**Minimum optical phonon frequency, mean nearest-neighbour distance and maximum zone-centre phonon frequency without LO shift of crystals of space group P4/mbm**

Each row is one of 9 crystals of space group P4/mbm. The columns give minimum optical phonon frequency, mean nearest-neighbour distance and maximum zone-centre phonon frequency without LO shift. Every value was calculated with PET-OMat-S, using UPET.

| crystal | min. optical phonon at Γ (cm⁻¹) | mean nearest-neighbour distance (Å) | max. phonon at Γ, no LO shift (cm⁻¹) |
|---|---|---|---|
| Ti2IrSi2 | 77.03 | 2.4726 | 465.79 |
| Zr2WSi2 | 104.45 | 2.5697 | 435.43 |
| Li3Ge2 | 66.80 | 2.6404 | 396.48 |
| Li2Sc2Sn | 71.20 | 2.6431 | 464.95 |
| Sc2Al2Sn | 57.59 | 2.7350 | 372.62 |
| Lu2Pd2Si | 18.71 | 2.7368 | 184.37 |
| Ta3Cd2 | -53.34 | 2.7561 | 258.12 |
| Y2AgGe2 | 46.65 | 2.7624 | 231.13 |
| La2Ni2Sn | 36.10 | 2.8121 | 145.74 |

At the top of the mean nearest-neighbour distance range is La2Ni2Sn, with 2.8121 Å. At the bottom is Ti2IrSi2, with 2.4726 Å. The mean nearest-neighbour distance and the maximum zone-centre phonon frequency without LO shift tend to move in opposite directions. Crystals with a larger mean nearest-neighbour distance mostly have a lower maximum zone-centre phonon frequency without LO shift. Compare Li2Sc2Sn with Zr2WSi2. The mean nearest-neighbour distance of Li2Sc2Sn is larger, at 2.6431 Å against 2.5697 Å. The maximum zone-centre phonon frequency without LO shift of Li2Sc2Sn is higher, at 464.95 cm⁻¹ against 435.43 cm⁻¹. This breaks the trend. By mean nearest-neighbour distance, Sc2Al2Sn and Lu2Pd2Si are almost equal, at 2.7350 Å and 2.7368 Å. By maximum zone-centre phonon frequency without LO shift, they are not, at 372.62 cm⁻¹ and 184.37 cm⁻¹. In the table below, a negative frequency denotes an imaginary one. A structure with an imaginary frequency is not stable in this form.